For this exercise we computed the densities of states near the Fermi level of 7 crystals that contain tellurium with PBE+D3, using Quantum ESPRESSO 7.5, and collected the results in the following table. The structures entering these calculations come from an earlier relaxation with PBE+D3(BJ). Unlike the other columns, the mean atomic mass was not calculated but simply follows from the formula of each crystal.

```
crystal,structure,mean atomic mass (u),DOS within 0.2 eV of the Fermi level (states/eV per atom)
In2TeSeS,R3m,93.65,0.261
In2Te3,P-3m1,122.49,0.442
InTlTe3,R3m,140.40,0.500
GaSbTe3,R3m,114.86,0.327
In3SbTe6,R3m,123.18,0.283
Li2Be2TeC,P4mm,28.59,0.166
Ga2Te2Se,R-3m,94.72,0.388
```

On the whole, the mean atomic mass rises along with the density of states near the Fermi level: where the density of states near the Fermi level is higher, the mean atomic mass is usually higher too. Not every pair follows the trend. Compare Ga2Te2Se and In3SbTe6: the density of states near the Fermi level is 0.388 states/eV per atom for Ga2Te2Se and 0.283 states/eV per atom for In3SbTe6, while the mean atomic mass is 94.72 u and 123.18 u, so here the mean atomic mass is lower for the crystal whose density of states near the Fermi level is higher.